Computed values for crystals that contain selenium: mean nearest-neighbour distance, minimum direct gap and formation energy

Calculated mean nearest-neighbour distance, minimum direct gap and formation energy are given for 12 crystals that contain selenium. The calculations were done with r2SCAN+rVV10 in the unnamed plane-wave code. The mean atomic mass is fixed by the formula. It is not obtained from the calculations.

```
crystal             mean atomic mass (u)  mean nearest-neighbour distance (Å)  minimum direct gap (eV)  formation energy (eV/atom)
GaInSeS (P-6m2)                    73.89                                 2.49                     1.15                       −0.68
ZrTiSnSe6 (Cm)                     81.29                                 2.61                     0.68                       −1.07
Be4CdSe2S3 (R3m)                   40.26                                 2.16                     2.54                       −1.00
Bi3SbTe5Se (Cm)                   146.57                                 2.99                     0.51                       −0.25
GaGeBi3Se7 (P3m1)                 110.17                                 2.78                     0.66                       −0.38
Pb4Te2SeS (P4/mmm)                149.38                                 3.14                     0.20                       −0.54
Ga2GeSb2Se7 (P3m1)                 84.03                                 2.68                     0.57                       −0.35
Hf2SeS3 (P3m1)                     88.69                                 2.56                     1.71                       −1.80
Pb3TeSeS (P3m1)                   143.37                                 3.06                     0.74                       −0.62
Mo2Te3Se (P3m1)                   108.95                                 2.66                     0.85                       −0.40
Bi5SbTe7Se2 (P3m1)                147.85                                 3.05                     0.21                       −0.28
Pb3SeO6 (Cmcm)                     79.66                                 1.96                     2.43                       −1.13
```

Of all entries, the minimum direct gap of Be4CdSe2S3 is largest (2.54 eV). That of Pb4Te2SeS is smallest (0.20 eV). A tendency is seen between mean nearest-neighbour distance and minimum direct gap. Where the mean nearest-neighbour distance is larger, the minimum direct gap is mostly smaller. One exception is Pb3TeSeS compared with Ga2GeSb2Se7: Pb3TeSeS has the larger mean nearest-neighbour distance of the two (3.06 Å against 2.68 Å), yet its minimum direct gap is larger (0.74 eV against 0.57 eV). If only the 5 crystals that contain tellurium are taken, the mean minimum direct gap is 0.50 eV. For the others, the mean is 1.39 eV.